### Sheets that contain selenium: effective electron mass, effective hole mass and band gap

Calculated effective electron mass, effective hole mass and band gap of 7 sheets that contain selenium. Method WC, program GPAW 26.7.0. The structures used had been relaxed with r2SCAN.

| crystal | electron mass (mₑ) | hole mass (mₑ) | band gap (eV) |
|---|---|---|---|
| Ga4TeSe2S | 0.19 | 0.21 | 1.4 |
| Al4TeSe2S | 0.42 | 0.25 | 1.6 |
| In4TeSe2S | 0.19 | 0.25 | 1.3 |
| W2MoSe2S4 | 0.39 | 0.47 | 1.6 |
| W2MoTe4Se2 | 0.42 | 0.49 | 1.1 |
| W2MoTe3Se2S | 0.45 | 0.52 | 1.2 |
| Bi2Se3 | 0.13 | 0.97 | 1.0 |

Mostly, a crystal with a larger effective hole mass has a smaller band gap. Al4TeSe2S and Ga4TeSe2S go against this. Al4TeSe2S has the larger effective hole mass (0.25 mₑ against 0.21 mₑ) but a larger band gap (1.6 eV against 1.4 eV).